## Exercise: mean nearest-neighbour distance and Fermi velocity across crystals of space group P6_3/mmc

Consider 16 crystals of space group P6_3/mmc. For each of them, mean nearest-neighbour distance and Fermi velocity were calculated with PBEsol, using the unnamed plane-wave code, and the results are collected in the table.

| crystal | mean nearest-neighbour distance (Å) | mean Fermi velocity (×10⁵ m/s) |
|---|---|---|
| TiN | 2.006 | 4.94 |
| NiSi | 2.230 | 6.94 |
| CrP | 2.251 | 2.04 |
| Co | 2.444 | 3.32 |
| Cu | 2.518 | 10.15 |
| HgSe | 2.624 | 2.57 |
| Rh | 2.673 | 4.21 |
| Pd | 2.733 | 2.39 |
| Pt | 2.752 | 3.38 |
| Al | 2.836 | 13.03 |
| Ag | 2.854 | 13.63 |
| Au | 2.869 | 12.88 |
| ThSi | 2.904 | 2.69 |
| Cd | 2.997 | 11.35 |
| Y | 3.503 | 2.58 |
| La | 3.616 | 2.99 |

Within this table, Fermi velocity and mean nearest-neighbour distance show no clear relation. At the top of the range stands Ag, with a Fermi velocity of 13.63 ×10⁵ m/s. At the bottom stands CrP, with 2.04 ×10⁵ m/s.